### Computed minimum direct gap and mean nearest-neighbour distance of selected films with (100) faces

Listed below are the calculated minimum direct gap and mean nearest-neighbour distance of 16 films with (100) faces. The calculations were done with r2SCAN in VASP.

| crystal | crystal structure | film | minimum direct gap (eV) | mean nearest-neighbour distance (Å) |
|---|---|---|---|---|
| NaAlSi(100) | P4/nmm | 12.3 Å | 0.24 | 2.700 |
| Sr4MgZnN4(100) | Cmmm | 10.8 Å | 0.52 | 2.165 |
| NaCuSe(100) | P4/nmm | 10.1 Å | 0.52 | 2.567 |
| Cs2PdI6(100) | I4/mmm | 4.4 Å | 1.13 | 2.974 |
| Ga5As4P(100) | Imm2 | 7.9 Å | 1.35 | 2.394 |
| Ga2In3P5(100) | C2 | 18.0 Å | 1.53 | 2.422 |
| Cd5TeSe2S2(100) | I-4m2 | 6.5 Å | 1.57 | 2.580 |
| SnSiO4(100) | Pmn2_1 | 5.9 Å | 1.99 | 1.760 |
| Cd2SeS(100) | Pmn2_1 | 6.4 Å | 2.01 | 2.524 |
| K2S3(100) | Cmc2_1 | 7.2 Å | 2.03 | 2.493 |
| YSc2In3N6(100) | C2/m | 20.9 Å | 2.21 | 2.279 |
| MgSb2O6(100) | P4_2/mnm | 9.4 Å | 2.30 | 1.959 |
| Zn2CdS3(100) | Cmc2_1 | 11.9 Å | 2.72 | 2.324 |
| SiGeO4(100) | Cmmm | 9.1 Å | 3.32 | 1.766 |
| HfTiO4(100) | I-4m2 | 7.8 Å | 3.74 | 1.902 |
| SiO2(100) | I4_1/amd | 7.0 Å | 5.48 | 1.692 |

The minimum direct gap is largest for SiO2(100) (5.48 eV) and smallest for NaAlSi(100) (0.24 eV). Looking down the table, one sees that the minimum direct gap mostly runs opposite to the mean nearest-neighbour distance: crystals with a larger mean nearest-neighbour distance usually have a smaller minimum direct gap.

Cd2SeS(100) is an exception to this trend: its mean nearest-neighbour distance is larger than that of Sr4MgZnN4(100) (2.524 Å against 2.165 Å), yet its minimum direct gap is larger (2.01 eV against 0.52 eV). The 5 crystals that contain oxygen have a mean minimum direct gap of 3.37 eV, compared with 1.44 eV for the remaining crystals.